Computed Young's modulus, Poisson's ratio and volume per atom for crystals of three elements

In this table, 11 crystals of three elements appear with their Young's modulus, Poisson's ratio and volume per atom. None of the numbers were measured. All were calculated with PBEsol in VASP 6.6.1.

| crystal | structure | Young's modulus (GPa) | Poisson's ratio | volume per atom (Å³) |
|---|---|---|---|---|
| Cs2SiF6 | Fm-3m | 19.0 | 0.338 | 19.1 |
| K2WCl6 | Fm-3m | 21.8 | 0.289 | 25.2 |
| Na2HI | P4/mmm | 25.9 | 0.253 | 27.0 |
| MgCdSe2 | Pmc2_1 | 39.9 | 0.367 | 27.2 |
| Sr2AuP | Heusler | 76.4 | 0.250 | 25.5 |
| Y3Zn2Tl | P-3m1 | 89.7 | 0.278 | 23.4 |
| LiTi2N3 | Cmcm | 187.6 | 0.278 | 11.0 |
| Al3NiPt | P3m1 | 212.2 | 0.266 | 14.7 |
| WGeO4 | I4_1md | 217.2 | 0.137 | 10.8 |
| Y2Sc3N5 | Immm | 342.1 | 0.202 | 12.4 |
| Zr3VC4 | Pm-3m | 419.4 | 0.214 | 11.8 |

- At the top end of the Young's modulus range stands Zr3VC4 with 419.4 GPa. The bottom end is Cs2SiF6 with 19.0 GPa.
- On the whole, Poisson's ratio and Young's modulus move in opposite directions: where the Poisson's ratio is higher, the Young's modulus tends to be lower.
- For Y3Zn2Tl and Na2HI the tendency is reversed: Poisson's ratio 0.278 against 0.253, Young's modulus 89.7 GPa against 25.9 GPa, so Y3Zn2Tl has the higher Poisson's ratio but the higher Young's modulus.